# Computed values of density of states near the Fermi level and mean nearest-neighbour distance across crystals of two elements

The table below lists the density of states near the Fermi level and mean nearest-neighbour distance of 10 crystals of two elements, calculated with revPBE in ABINIT. The mean atomic mass requires no calculation of the crystal, as it is fixed by the chemical formula.

| crystal | structure | mean atomic mass (u) | DOS within 0.2 eV of the Fermi level (states/eV per atom) | mean nearest-neighbour distance (Å) |
|---|---|---|---|---|
| TaV2 | cubic Laves | 94.3 | 1.38 | 2.682 |
| LuMg3 | Cu3Au type | 62.0 | 0.79 | 3.284 |
| CaSi2 | P6/mmm | 32.1 | 0.54 | 2.647 |
| ZrW2 | cubic Laves | 153.0 | 0.47 | 2.872 |
| NbP | NiAs type | 61.9 | 0.45 | 2.555 |
| CaSi2 | CdI2 type | 32.1 | 0.17 | 2.625 |
| CaSi2 | R-3m | 32.1 | 0.17 | 2.623 |
| NbN | WC type | 53.5 | 0.11 | 2.243 |
| MoSi2 | I4/mmm | 50.7 | 0.09 | 2.610 |
| TaN | WC type | 97.5 | 0.03 | 2.242 |

Crystals with a larger mean nearest-neighbour distance tend to have a higher density of states near the Fermi level as well, although the relation is not strict. Not every pair follows the trend, however. CaSi2 (CdI2 type) has a larger mean nearest-neighbour distance than NbP, with 2.625 Å compared with 2.555 Å, but its density of states near the Fermi level of 0.17 states/eV per atom is lower than the 0.45 states/eV per atom of NbP. At the two ends of the range in mean nearest-neighbour distance are TaN, with 2.242 Å, and LuMg3, with 3.284 Å. Although the mean nearest-neighbour distance is almost identical for TaV2 (2.682 Å) and CaSi2 (P6/mmm) (2.647 Å), the density of states near the Fermi level is 1.38 states/eV per atom for the former and 0.54 states/eV per atom for the latter.